# Densities of states near the Fermi level of crystals that contain molybdenum

We ran BLYP calculations in SIESTA 5.4.2 for 9 crystals that contain molybdenum and report their densities of states near the Fermi level in the following table. Before these calculations, the structures had been relaxed with PBEsol. The column with the mean atomic mass needs no calculation, since the formula fixes it.

```
crystal,structure,mean atomic mass (u),DOS within 0.2 eV of the Fermi level (states/eV per atom)
WMo4C5,Amm2,62.77,0.21
Ta4MoC5,R-3m,87.98,0.37
MoN,P6_3/mmc,54.98,0.38
W2Mo,I4/mmm,154.54,0.54
ZrMoN2,P-6m2,53.80,0.54
GaMo2C,P6_3/mmc,68.41,0.56
Ta3Mo2,Fmmm,146.95,0.78
TiCo6Mo,P-6m2,62.18,0.92
Co2Mo,cubic Laves,71.27,1.67
```

The density of states near the Fermi level ranges from 0.21 states/eV per atom for WMo4C5 to 1.67 states/eV per atom for Co2Mo. For these crystals, knowing the mean atomic mass tells you little about the density of states near the Fermi level. With 62.77 u and 62.18 u, WMo4C5 and TiCo6Mo are nearly equal in mean atomic mass, yet the density of states near the Fermi level is 0.21 states/eV per atom for WMo4C5 and 0.92 states/eV per atom for TiCo6Mo. The mean density of states near the Fermi level is 0.38 states/eV per atom among the 3 crystals that contain carbon and 0.81 states/eV per atom among all others.